### Point defects in crystals that contain nitrogen: change in volume per atom and distance to the site's neighbours

Here are 9 point defects in crystals that contain nitrogen, each with its change in volume per atom and distance to the site's neighbours. The numbers come from calculations with PET-MAD-S 1.6, run in UPET.

```json
[
  {"crystal": "KN3", "crystal structure": "I4/mcm", "defect": "S-doped, cell of 32 atoms", "change in volume (%)": 3.09, "mean distance to neighbours (Å)": 2.83},
  {"crystal": "Ga3AsPN", "crystal structure": "P3m1", "defect": "Te-doped, cell of 24 atoms", "change in volume (%)": 4.45, "mean distance to neighbours (Å)": 2.60},
  {"crystal": "Mo2AlN", "crystal structure": "P6_3/mmc", "defect": "25% P", "change in volume (%)": 4.56, "mean distance to neighbours (Å)": 2.50},
  {"crystal": "HfTi2CN2", "crystal structure": "I4/mmm", "defect": "Se-doped, cell of 30 atoms", "change in volume (%)": 4.23, "mean distance to neighbours (Å)": 2.47},
  {"crystal": "YSc5N6", "crystal structure": "P-3m1", "defect": "16.7% O", "change in volume (%)": 0.10, "mean distance to neighbours (Å)": 2.31},
  {"crystal": "CrMo3C2N2", "crystal structure": "P-3m1", "defect": "O-doped, cell of 32 atoms", "change in volume (%)": 0.30, "mean distance to neighbours (Å)": 2.25},
  {"crystal": "Zr3HfN4", "crystal structure": "R-3m", "defect": "W-doped, cell of 32 atoms", "change in volume (%)": -1.24, "mean distance to neighbours (Å)": 2.24},
  {"crystal": "Ti2MoCN2", "crystal structure": "P-6m2", "defect": "O-doped, cell of 24 atoms", "change in volume (%)": -0.03, "mean distance to neighbours (Å)": 2.21},
  {"crystal": "AlGa2AsN2", "crystal structure": "P3m1", "defect": "Mg-doped, cell of 24 atoms", "change in volume (%)": 1.12, "mean distance to neighbours (Å)": 2.11}
]
```

The change in volume per atom is largest for Mo2AlN with 25% P (4.56 %) and smallest for W-doped Zr3HfN4 (-1.24 %). Look down the table, and a pattern appears. A larger change in volume per atom generally goes with a larger distance to the site's neighbours. The tendency does not hold for Mo2AlN with 25% P and S-doped KN3. Of the two, Mo2AlN with 25% P has the larger change in volume per atom, at 4.56 % compared with 3.09 %. But its distance to the site's neighbours of 2.50 Å is smaller than the 2.83 Å of S-doped KN3.